For 15 films that contain titanium, the table reports the mean nearest-neighbour distance and surface energy. All entries come from MACE-MPA-0 calculations that we run in MACE.

```
crystal        crystal structure    film  mean nearest-neighbour distance (Å)  surface energy (J/m²)
TiNi3(111)            Cu3Au type   4.1 Å                                 2.44                   1.76
TiTaSi4(010)                Amm2   7.1 Å                                 2.47                   2.12
TiTaAl4(010)                Amm2   3.9 Å                                 2.74                   1.81
Ti2CN(11-20)                R-3m   8.9 Å                                 2.06                   3.14
TiTa(110)              CsCl type   4.6 Å                                 2.70                   1.74
TiTaC2(11-20)               R-3m   4.6 Å                                 2.12                   3.23
TiSi2(001)                  Fddd  10.7 Å                                 2.54                   1.76
Ti4NbRu5(101)               P4/m   8.4 Å                                 2.55                   2.56
Ti3O5(001)                  Cmcm  14.9 Å                                 1.91                   0.85
ZrTi4N5(001)                Immm  22.8 Å                                 2.10                   2.40
TiSi(010)                   Cmmm  14.6 Å                                 2.61                   1.22
SrTiO3(100)               I4/mcm  11.1 Å                                 2.01                   0.88
Ti2Ni(111)          antifluorite  10.1 Å                                 2.50                   1.40
TiVSi4(010)                 Amm2   6.9 Å                                 2.45                   1.94
TiAu2(110)                I4/mmm   9.7 Å                                 2.79                   1.09
```

The largest mean nearest-neighbour distance belongs to TiAu2(110) (2.79 Å) and the smallest mean nearest-neighbour distance to Ti3O5(001) (1.91 Å). We find no clear trend linking the mean nearest-neighbour distance to the surface energy across these crystals.